**Change in volume per atom, density of states near the Fermi level and distance to the site's neighbours of point defects in crystals that contain platinum**

For 13 point defects in crystals that contain platinum, the change in volume per atom, density of states near the Fermi level and distance to the site's neighbours were calculated with rev-vdW-DF2 using CP2K 2026.2, and the results are collected in the table below.

| crystal | crystal structure | defect | change in volume (%) | DOS within 0.4 eV of the Fermi level (states/eV per atom) | mean distance to neighbours (Å) |
|---|---|---|---|---|---|
| PdPtTe2 | R3m | 7.14% As | -1.2 | 0.52 | 2.4749 |
| Al2PtRu | Heusler | 25% Ga | 1.0 | 0.39 | 2.6288 |
| Pt3Se5S | P3m1 | 20% Sb | 1.2 | 0.31 | 2.6650 |
| PtSeS | P-3m1 | In-doped, cell of 24 atoms | 0.1 | 0.24 | 2.6670 |
| LaInPtSi2 | Pmm2 | 25% Ge | 2.0 | 0.35 | 2.6795 |
| Pt3Se4S2 | P3m1 | Sb-doped, cell of 36 atoms | 0.7 | 0.23 | 2.6861 |
| PtSi | Pnma | 6.25% Ag | 0.8 | 0.26 | 2.7286 |
| Al3Ni2Pt | Cmmm | 16.7% Ga | 0.5 | 0.40 | 2.7410 |
| Pt2WMo | Pmm2 | 25% Au | 1.5 | 0.67 | 2.8106 |
| ZrTiPt2Te8 | P2/m | 12.5% Bi | 0.8 | 0.50 | 2.8164 |
| PtSb2 | Pa-3 | 12.5% Pb | 1.8 | 0.39 | 2.8488 |
| Pt3Pb | Cu3Au type | Sb-doped, cell of 32 atoms | -0.3 | 0.43 | 2.8863 |
| SrPt3P | P4/nmm | Ba-doped, cell of 30 atoms | 1.4 | 0.39 | 3.3662 |

In this table the change in volume per atom and the distance to the site's neighbours vary without any obvious connection to one another.